Effective hole mass and effective electron mass for a set of crystals of space group Cm

Here we list effective hole mass and effective electron mass for 16 crystals of space group Cm. The calculations used PBEsol and were run in GPAW. Structure relaxation was done with PBE prior to the calculations listed here. Note on mean atomic mass: it is derived from the formula alone. The calculations cannot tell whether each crystal can be made. Some of them are known only from calculations.

```
crystal	hole mass (mₑ)	mean atomic mass (u)	electron mass (mₑ)
Al4Ga3InAs2P6	0.2	48.0	0.202
Al2In2AsP3	0.2	56.4	0.091
Zn2CdTe3	0.2	104.3	0.066
Al2Ga4As3P3	0.2	54.2	0.091
In2TeS	0.8	97.3	0.302
CaZnCd2O4	0.5	49.3	0.155
YGaN2	1.8	46.7	0.277
AlIn2As2P	0.1	72.9	0.035
AlGa2InO6	3.0	37.7	0.242
GaAlN2	0.5	31.2	0.227
Al4GaIn3As2P6	0.2	53.6	0.140
Al7InAs3P5	0.3	42.7	0.340
Ga4AsP3	0.2	55.8	0.083
Al6Sb3As2P	0.2	59.0	0.098
HfTiSi8C10	0.8	28.6	0.371
TiSiN2O	1.3	24.0	1.801
```

Crystals with a larger effective hole mass mostly have a larger effective electron mass as well. There are exceptions. The trend does not hold for AlGa2InO6 and HfTiSi8C10. Effective hole mass: 3.0 mₑ for AlGa2InO6, 0.8 mₑ for HfTiSi8C10. Effective electron mass: 0.242 mₑ for AlGa2InO6, 0.371 mₑ for HfTiSi8C10. So AlGa2InO6 has the larger effective hole mass, but its effective electron mass is smaller.